Table of mean nearest-neighbour distance and density for 10 crystals of space group Amm2 that contain nitrogen. The calculations were done in the unnamed plane-wave code with r2SCAN. The mean atomic mass is not a calculated result. It follows directly from the formula.

| crystal | mean nearest-neighbour distance (Å) | mean atomic mass (u) | density (g/cm³) |
|---|---|---|---|
| ScAl3N4 | 1.897 | 22.7 | 3.2 |
| GaAl3N4 | 1.877 | 25.8 | 3.9 |
| Al3InN4 | 1.918 | 31.5 | 4.5 |
| AlIn3P3N | 2.276 | 59.8 | 4.6 |
| In3BP3N | 2.095 | 57.8 | 5.0 |
| Ga3AlN4 | 1.903 | 36.5 | 5.2 |
| ZrHf3CN3 | 2.263 | 85.1 | 11.8 |
| ZrNbW2N2 | 2.073 | 96.6 | 11.9 |
| Ta5Mo3N8 | 2.187 | 81.5 | 13.0 |
| VW2N3 | 2.134 | 76.8 | 13.2 |

The mean nearest-neighbour distance of AlIn3P3N is largest in the table at 2.276 Å, while that of GaAl3N4 is smallest at 1.877 Å. There is a general tendency for a higher mean atomic mass to come with a larger mean nearest-neighbour distance. Not every pair follows it. For ZrNbW2N2 the mean atomic mass is 96.6 u and for AlIn3P3N it is 59.8 u, but the mean nearest-neighbour distance of ZrNbW2N2 (2.073 Å) is smaller than that of AlIn3P3N (2.276 Å).

These results don't settle whether each crystal can be made. Some of them exist only on paper.